### Mean nearest-neighbour distance, formation energy and density for crystals that contain hafnium

Calculations with PW91 in VASP 6.6.1 provided the mean nearest-neighbour distance, formation energy and density for the 14 crystals that contain hafnium in the following table.

```
crystal	mean nearest-neighbour distance (Å)	formation energy (eV/atom)	density (g/cm³)
HfTiO4 (P4/nbm)	1.931	-3.35	7.6
ZrHfVO6 (P3m1)	2.115	-3.02	7.4
BaHf2SnO6 (P4/mmm)	2.248	-3.00	8.1
ZrHfSiO6 (P3m1)	2.001	-2.86	7.2
ZrHfSnO6 (P3m1)	2.200	-2.86	8.0
HfTiPb2O6 (Pmm2)	2.054	-2.53	8.8
HfN (rock salt)	2.269	-1.80	13.7
ZrHfS4 (P-4m2)	2.542	-1.35	5.3
HfTiWN3 (P3m1)	2.180	-1.14	11.9
HfC (rock salt)	2.326	-1.03	12.6
HfMoCN (P3m1)	2.219	-0.65	11.1
HfAl8Co4 (I4/mmm)	2.523	-0.51	5.8
HfRuN2 (P-6m2)	2.227	-0.23	11.5
Hf3Sn (Fm-3m)	3.041	-0.01	12.5
```

The mean nearest-neighbour distance ranges from 1.931 Å for HfTiO4 to 3.041 Å for Hf3Sn. Crystals with a larger mean nearest-neighbour distance mostly have a higher formation energy as well. For ZrHfS4 and HfRuN2, the tendency is reversed. Although ZrHfS4 has the larger mean nearest-neighbour distance (2.542 Å against 2.227 Å), its formation energy of -1.35 eV/atom is lower than that of HfRuN2, -0.23 eV/atom. For ZrHfSnO6 and HfMoCN, the mean nearest-neighbour distance is nearly identical (2.200 Å, 2.219 Å), while the formation energy is -2.86 eV/atom and -0.65 eV/atom respectively.

Whether every crystal listed here can actually be made is not something these calculations reveal, and some are known only on paper.